# Computed minimum direct gap, electron affinity and ionisation energy across films with (110) faces

For this screening we calculated the minimum direct gap, electron affinity and ionisation energy of 12 films with (110) faces using LDA as implemented in GPAW, and the results are collected in the table. Structural relaxation was done in a separate step with PBE, ahead of these calculations.

| crystal | crystal structure | film | minimum direct gap (eV) | electron affinity (eV) | ionisation energy (eV) |
|---|---|---|---|---|---|
| ZnS(110) | zinc blende | 3.9 Å | 2.7 | 3.7 | 6.377 |
| Pb5Se3S2(110) | C2/m | 4.1 Å | 0.6 | 4.0 | 4.630 |
| SiO2(110) | rutile | 12.0 Å | 3.9 | 4.4 | 8.293 |
| ZnGeP2(110) | I-42d | 3.9 Å | 1.3 | 4.6 | 5.914 |
| AlAs(110) | – | 12 Å, As at the surface | 1.5 | 4.5 | 5.523 |
| AlSb(110) | zinc blende | 19.8 Å | 1.2 | 4.4 | 5.032 |
| BN(110) | – | 9 Å, B at the surface | 2.5 | 4.7 | 6.824 |
| SiS2(110) | – | 10 Å, S at the surface | 2.4 | 4.2 | 6.550 |
| Si5Te2S8(110) | – | 10 Å, Te at the surface | 1.6 | 4.1 | 5.622 |
| InP(110) | zinc blende | 8.4 Å | 1.2 | 4.2 | 5.366 |
| InAs(110) | zinc blende | 4.4 Å | 1.4 | 3.9 | 5.323 |
| Si2Sn(110) | Imma | 9.7 Å, H-capped | 1.4 | 3.8 | 4.921 |

Among these crystals, SiO2(110) has the largest minimum direct gap, at 3.9 eV, while Pb5Se3S2(110) has the smallest minimum direct gap, at 0.6 eV. There is a general tendency for a larger minimum direct gap to come with a higher ionisation energy, with some exceptions. An exception to this trend shows up with InP(110) and Si2Sn(110). Although InP(110) has the higher ionisation energy of the two (5.366 eV against 4.921 eV), its minimum direct gap is smaller, at 1.2 eV against 1.4 eV.